# Table of elastic constant C11 and minimum optical phonon frequency for crystals of space group P-42m

Below are the elastic constant C11 and minimum optical phonon frequency of 12 crystals of space group P-42m. All values come from PET-OMat-S calculations run in UPET 0.3.1.

```
crystal       C11 (GPa)  min. optical phonon at Γ (cm⁻¹)
CaCdCu4Sn2S8      78.64                             43.0
MgCdCu4Sn2S8      83.33                             50.3
AlIn7P8           90.05                             59.9
Cd3Cu3P4         103.52                             37.1
Al5Au4Sn3        109.12                             55.5
Zr4H5            119.83                            140.2
Si14SnC          148.91                             84.8
AlGa2AsN4        197.44                            146.1
ScAl2InN4        214.03                            174.7
ZnGa6SiN8        260.74                            139.9
Al5Ga2InN8       268.67                            138.9
B4As2PN          330.59                            203.6
```

The elastic constant C11 is highest for B4As2PN (330.59 GPa) and lowest for CaCdCu4Sn2S8 (78.64 GPa). Crystals with a higher elastic constant C11 mostly have a higher minimum optical phonon frequency as well. Al5Ga2InN8 and AlGa2AsN4 go against this tendency. The elastic constant C11 of Al5Ga2InN8 is higher (268.67 GPa against 197.44 GPa), yet its minimum optical phonon frequency is lower: 138.9 cm⁻¹ against 146.1 cm⁻¹. Averaged over the 5 crystals that contain nitrogen, the elastic constant C11 is 254.29 GPa. For the rest it is 104.77 GPa.